## Crystals of space group Cmmm that contain tungsten compared by volume per atom, density of states near the Fermi level and formation energy

This table holds calculated values of volume per atom, density of states near the Fermi level and formation energy for 14 crystals of space group Cmmm that contain tungsten. The calculations used r2SCAN and were run in VASP. The mean atomic mass column is computed from the chemical formula alone.

```
crystal  mean atomic mass (u)  volume per atom (Å³)  DOS within 0.2 eV of the Fermi level (states/eV per atom)  formation energy (eV/atom)
AgW                     145.9                16.551                                                        0.6                        0.72
W2SiGe                  117.1                14.938                                                        0.6                        0.41
WSi                     106.0                14.313                                                        0.5                        0.26
TiW                     115.9                16.046                                                        1.3                        0.00
AlW                     105.4                15.191                                                        0.4                       -0.02
NbW7                    172.5                16.167                                                        0.4                       -0.02
TaW7                    183.5                16.174                                                        0.4                       -0.03
NbW5                    168.7                16.238                                                        0.4                       -0.03
TaNb3W4                 149.4                16.847                                                        0.7                       -0.03
TaW5                    183.4                16.255                                                        0.4                       -0.04
Ta2NbW3                 167.7                16.816                                                        0.7                       -0.05
IrWO4                    73.3                11.140                                                        0.2                       -1.53
AlWO4                    45.8                 9.938                                                        0.2                       -2.69
LuWO4                    70.5                12.635                                                        0.4                       -2.84
```

At the top of the volume per atom range stands TaNb3W4 with 16.847 Å³. At the bottom stands AlWO4 with 9.938 Å³. Crystals with a larger volume per atom mostly have a higher mean atomic mass as well. TaNb3W4 and TaW7 go against this tendency. TaNb3W4 has the larger volume per atom (16.847 Å³ against 16.174 Å³), yet its mean atomic mass, 149.4 u, is lower than that of TaW7, 183.5 u. TiW and NbW7 have nearly the same volume per atom, 16.046 Å³ and 16.167 Å³, but clearly different mean atomic masses, 115.9 u and 172.5 u. Crystals that contain oxygen (3 in the table) reach a mean volume per atom of 11.238 Å³, compared with 15.958 Å³ for the rest.